The maximum atomic spin moments below were calculated for 16 crystals that contain platinum with r2SCAN+rVV10, using VASP. Structures were relaxed beforehand with PBEsol. The mean atomic mass is derived from the formula alone.

| crystal | structure | max. spin moment of an atom (μB) | mean atomic mass (u) |
|---|---|---|---|
| NiCuPt | P3m1 | 0.827 | 106 |
| HfCo2Pt2 | I4/mmm | 1.933 | 137 |
| Co2NiPt | Cmmm | 2.004 | 93 |
| Co3Pt2 | C2/m | 2.038 | 113 |
| Co3PtRh | R3m | 2.051 | 95 |
| Fe2CoPtB2 | Pma2 | 2.748 | 65 |
| Fe9Ni2Pt | P4/mmm | 2.977 | 68 |
| FeNi2Pt | Pmmm | 3.138 | 92 |
| Fe2CoPt5 | P4/mmm | 3.401 | 143 |
| MnCo4Ni2Pt | I4/mmm | 3.564 | 75 |
| MnFeNiPt | Pmmm | 3.638 | 91 |
| MnFe2Ni5Pt2 | P4mm | 3.645 | 85 |
| MnFePdPt | Pmmm | 3.873 | 103 |
| MnGaAgPt | F-43m | 4.021 | 107 |
| MnFe2Pd5Pt2 | P4mm | 4.027 | 109 |
| MnAgPtSn | F-43m | 4.090 | 119 |

The largest maximum atomic spin moment belongs to MnAgPtSn (4.090 μB), the smallest to NiCuPt (0.827 μB). The maximum atomic spin moment does not follow the mean atomic mass in any clear way. Mean atomic mass barely separates NiCuPt from MnGaAgPt (106 u, 107 u). Maximum atomic spin moment does: 0.827 μB against 4.021 μB. Averaged over the 7 crystals that contain manganese, the maximum atomic spin moment is 3.837 μB. Over the remaining crystals it is 2.346 μB.